We calculated the density and maximum zone-centre phonon frequency without LO shift of 10 crystals of two elements with HSE06, using the unnamed plane-wave code. The results are collected in the table. The mean atomic mass needed no calculation beyond the formula.

| crystal | structure | mean atomic mass (u) | density (g/cm³) | max. phonon at Γ, no LO shift (cm⁻¹) |
|---|---|---|---|---|
| CuAg | Pmmn | 85.7 | 9.437 | 186.70 |
| PdSi2 | fluorite | 54.2 | 5.678 | 274.56 |
| CrNi4 | I4/m | 57.4 | 9.129 | 291.74 |
| InP | zinc blende | 72.9 | 4.711 | 300.30 |
| Ti3Cu | Pm-3n | 51.8 | 5.580 | 309.27 |
| Al3Pt5 | Cmmm | 132.0 | 15.137 | 372.92 |
| Al3Ir2 | P-3m1 | 93.1 | 10.037 | 373.11 |
| PtSi | Pnma | 111.6 | 12.416 | 415.15 |
| TaC | WC type | 96.5 | 14.043 | 511.89 |
| Sc2O3 | C2/m | 27.6 | 3.817 | 683.87 |

On the whole, the mean atomic mass tended to be higher where the density was higher. PdSi2 and InP went against the tendency. The density was higher for PdSi2 (5.678 g/cm³) than for InP (4.711 g/cm³), while the mean atomic mass of PdSi2 (54.2 u) was lower than that of InP (72.9 u). InP came out less dense than PdSi2 despite its heavier atoms. The reason was its larger volume per atom, 25.7 Å³ compared with 15.9 Å³. The density was highest for Al3Pt5 (15.137 g/cm³) and lowest for Sc2O3 (3.817 g/cm³).